Below are calculated values of the density, minimum direct gap and volume per atom for 9 crystals that contain nitrogen. The method is PBEsol, and the program is the unnamed code. The mean atomic mass follows directly from the formula. No calculation is needed for it.

```
crystal          mean atomic mass (u)  density (g/cm³)  minimum direct gap (eV)  volume per atom (Å³)
CaSbCN (R3m)                    46.96             3.46                      0.7                  22.6
YGa2BN4 (Cm)                    36.90             5.41                      1.5                  11.3
Sc2Al3BN6 (Cm)                  22.14             3.27                      2.0                  11.2
HfZnN2 (P3m1)                   67.97             9.50                      2.5                  11.9
Ga3In2AsN4 (P1)                 56.98             6.42                      0.2                  14.7
AlIn2N3 (Imm2)                  49.77             6.08                      0.5                  13.6
HC2N3 (Cmc2_1)                  11.18             3.24                      4.7                   5.7
Sc2AlN3 (C2/c)                  26.49             4.27                      1.5                  10.3
InSbAsN (R3m)                   81.38             5.53                      0.2                  24.4
```

The mean minimum direct gap is 0.3 eV for the 3 crystals that contain indium. It is 2.1 eV for the remaining crystals. Most crystals with a larger volume per atom have a smaller minimum direct gap. The rule is not strict. HfZnN2 does not fit the pattern when set beside Sc2AlN3. Its volume per atom is larger (11.9 Å³ against 10.3 Å³). Its minimum direct gap is larger (2.5 eV against 1.5 eV).